Crystals that contain tungsten: effective electron mass, volume per atom and shear modulus

We calculated the effective electron mass, volume per atom and shear modulus of 9 crystals that contain tungsten with rVV10, using the unnamed code. The results are collected in the table.

```
crystal          electron mass (mₑ)  volume per atom (Å³)  shear modulus (GPa)
W2Te3S (Cm)                    0.51                24.783                   29
WMoTe2S2 (Cm)                  0.55                22.970                   25
WSe2 (P6_3/mmc)                0.52                21.379                   34
W3MoSe8 (P-6m2)                0.59                21.363                   33
W3MoS8 (P-6m2)                 0.72                18.588                   38
WMoO6 (P2_1/m)                 0.60                12.878                   48
WMoO6 (Pmn2_1)                 0.83                12.876                   48
WMoO6 (Pmc2_1)                 0.87                12.872                   49
WO2 (P6_3/mmc)                 0.59                11.749                   61
```

The volume per atom ranged from 11.749 Å³ for WO2 to 24.783 Å³ for W2Te3S. On the whole, the shear modulus tended to be lower where the volume per atom was larger. W2Te3S and WMoTe2S2 went against the tendency. The volume per atom was larger for W2Te3S (24.783 Å³) than for WMoTe2S2 (22.970 Å³), while the shear modulus of W2Te3S (29 GPa) was higher than that of WMoTe2S2 (25 GPa). Taking only the 4 crystals that contain oxygen gave a mean volume per atom of 12.594 Å³. The other crystals averaged 21.817 Å³.